## Work function, mean nearest-neighbour distance and density of states near the Fermi level in a set of sheets that contain antimony

Here we look at 7 sheets that contain antimony. Their work function, mean nearest-neighbour distance and density of states near the Fermi level were calculated with PBE+D3(BJ), using VASP, and are given in the table.

| crystal | form | work function (eV) | mean nearest-neighbour distance (Å) | DOS within 0.2 eV of the Fermi level (states/eV per atom) |
|---|---|---|---|---|
| NbSbSe4 | single layer | 5.246 | 2.6270 | 0.21 |
| TaSbSe4 | single layer | 5.360 | 2.6284 | 0.28 |
| SbP2 | 2 layers | 4.143 | 2.3735 | 0.33 |
| AlSb | 2 layers | 4.076 | 2.7946 | 0.46 |
| NbSbTe4 | 2 layers | 4.365 | 2.8802 | 0.54 |
| Cu2Sb2Se5 | 2 layers | 4.872 | 2.6603 | 0.60 |
| VSbSe4 | single layer | 5.316 | 2.5448 | 0.64 |

Knowing the density of states near the Fermi level of a crystal in this table does not tell us much about its mean nearest-neighbour distance. Of all the crystals in the table, VSbSe4 has the highest density of states near the Fermi level (0.64 states/eV per atom) and NbSbSe4 the lowest (0.21 states/eV per atom).